Please find below the minimum direct gaps of 17 crystals that contain sulfur, which I calculated with GLLB-SC in GPAW. The crystal structures had been relaxed beforehand with PBEsol. The column for mean atomic mass requires no calculation, since it follows from the formula.

```
crystal            mean atomic mass (u)  minimum direct gap (eV)
SiS2 (Cc)                            31                     4.75
AgBiS2 (R-3m)                        95                     1.95
BePb4SeS4 (Cm)                      105                     1.99
GaCuSeS (Cc)                         61                     1.60
ZnBeS2 (R3m)                         35                     5.13
CdZnS2 (P3m1)                        60                     2.72
BaZrS3 (Pnma)                        65                     2.24
InAgS2 (I-42d)                       72                     1.35
Cd2HgS3 (Imm2)                       87                     1.50
BeSO4 (I-4)                          18                    11.48
Mg3Pb3Se2S4 (Cm)                     82                     2.13
Al2S3 (R-3c)                         30                     4.57
ZnAg2SnS4 (I-42m)                    66                     1.09
MgCd5S6 (P3m1)                       65                     2.75
Zn2HgSeS2 (Imm2)                     79                     1.42
CaPbS2 (R-3m)                        78                     3.10
CdZnS2 (P6_3mc)                      60                     2.68
```

In the table, BeSO4 has the largest minimum direct gap and ZnAg2SnS4 the smallest minimum direct gap, with values of 11.48 eV and 1.09 eV respectively. The mean atomic mass and the minimum direct gap tend to move in opposite directions: crystals with a higher mean atomic mass mostly show a smaller minimum direct gap. For BePb4SeS4 and ZnAg2SnS4 the tendency is reversed. The mean atomic mass is 105 u for BePb4SeS4 and 66 u for ZnAg2SnS4, while the minimum direct gap is 1.99 eV and 1.09 eV, so that the minimum direct gap of BePb4SeS4 is larger despite its higher mean atomic mass. The mean minimum direct gap is 6.20 eV for the 3 crystals that contain beryllium, against 2.42 eV for the rest.